**Calculated band gaps for crystals of three elements**

HSE06 calculations in VASP supply the band gaps for the 12 crystals of three elements of this table. Before these calculations, the structures had been relaxed with PBEsol. The mean atomic mass is not a calculated result but follows from the formula.

| crystal | mean atomic mass (u) | band gap (eV) |
|---|---|---|
| Hf3GeO8 (Pmmm) | 61.3 | 3.3 |
| Mg5TeSe4 (Imm2) | 56.5 | 2.9 |
| Cd2GeO4 (I-42d) | 51.6 | 2.7 |
| Cd4Se3S (P-43m) | 89.8 | 1.7 |
| Li2P2C (I4/mmm) | 17.6 | 1.5 |
| Al6Sb5As (Pm) | 70.5 | 1.4 |
| Si3Pb3N8 (Pm) | 58.4 | 1.3 |
| ZrSi5C6 (P3m1) | 25.3 | 1.3 |
| Ge2As2O (Cmc2_1) | 62.2 | 1.1 |
| Al3P2N (Imm2) | 26.2 | 1.0 |
| Li2La2Ge3 (Cmcm) | 72.8 | 0.0 |
| Li2MgSn (P6_3/mmc) | 39.2 | 0.0 |

The band gap and the mean atomic mass vary here without a clear connection. Crystals that contain lithium, 3 in number, average 0.5 eV in band gap. The remaining ones average 1.9 eV.